Crystals of two elements: density and maximum zone-centre phonon frequency without LO shift

We use SevenNet 0.13.0 with SevenNet-0 to calculate the density and maximum zone-centre phonon frequency without LO shift of 7 crystals of two elements. The table shows the results.

| crystal | structure | density (g/cm³) | max. phonon at Γ, no LO shift (cm⁻¹) |
|---|---|---|---|
| Li2O | Pn-3m | 1.316 | 728.2 |
| TiN | zinc blende | 4.206 | 415.4 |
| TiCu | C2/m | 6.306 | 253.7 |
| CdO | rock salt | 7.792 | 237.9 |
| CoRu11 | Pmm2 | 11.754 | 248.9 |
| Ni5Au3 | I4/mmm | 13.392 | 218.7 |
| W2Mo3 | I4/mmm | 13.534 | 186.7 |

The maximum zone-centre phonon frequency without LO shift and the density mostly move in opposite directions: a higher maximum zone-centre phonon frequency without LO shift usually comes with a lower density. The trend breaks for CoRu11 and CdO. Although the maximum zone-centre phonon frequency without LO shift of CoRu11 is higher (248.9 cm⁻¹, compared with 237.9 cm⁻¹ for CdO), the density of CoRu11 is higher (11.754 g/cm³, compared with 7.792 g/cm³).

The maximum zone-centre phonon frequency without LO shift is almost the same for TiCu (253.7 cm⁻¹) and CoRu11 (248.9 cm⁻¹). Their densities, 6.306 g/cm³ and 11.754 g/cm³, are clearly different. The maximum zone-centre phonon frequency without LO shift ranges from 186.7 cm⁻¹ for W2Mo3 up to 728.2 cm⁻¹ for Li2O.